# Crystals of space group Pm-3m and their Poisson's ratio, elastic constant C44, density and mean nearest-neighbour distance

The table below lists the Poisson's ratio, elastic constant C44, density and mean nearest-neighbour distance of 10 crystals of space group Pm-3m, calculated with r2SCAN+rVV10 in VASP.

| crystal | Poisson's ratio | C44 (GPa) | density (g/cm³) | mean nearest-neighbour distance (Å) |
|---|---|---|---|---|
| LuB6 | 0.3397 | 21 | 5.94 | 1.81 |
| Sc3PbB | 0.1667 | 65 | 5.75 | 2.53 |
| Ca3BiN | 0.1619 | 55 | 4.89 | 2.64 |
| Sn | 0.3521 | 6 | 7.00 | 3.04 |
| LaB6 | 0.1952 | 96 | 4.74 | 1.86 |
| Fe4N | 0.4459 | 7 | 7.24 | 2.05 |
| Ca3PN | 0.1690 | 50 | 2.64 | 2.54 |
| TiO | 0.4293 | 33 | 4.77 | 2.03 |
| LaRh3B | 0.3326 | 53 | 9.91 | 2.30 |
| YB6 | 0.2931 | 40 | 3.74 | 1.82 |

LaB6 has the highest elastic constant C44, 96 GPa, and Sn the lowest, 6 GPa. There is a clear tendency in the table. Crystals whose Poisson's ratio is higher usually have an elastic constant C44 that is lower. Ca3BiN and LaB6 break the rule: LaB6 has a higher Poisson's ratio (0.1952 against 0.1619) and still a higher elastic constant C44 (96 GPa against 55 GPa). Take the 5 crystals that contain boron. Their mean elastic constant C44 is 55 GPa, against 30 GPa for the others.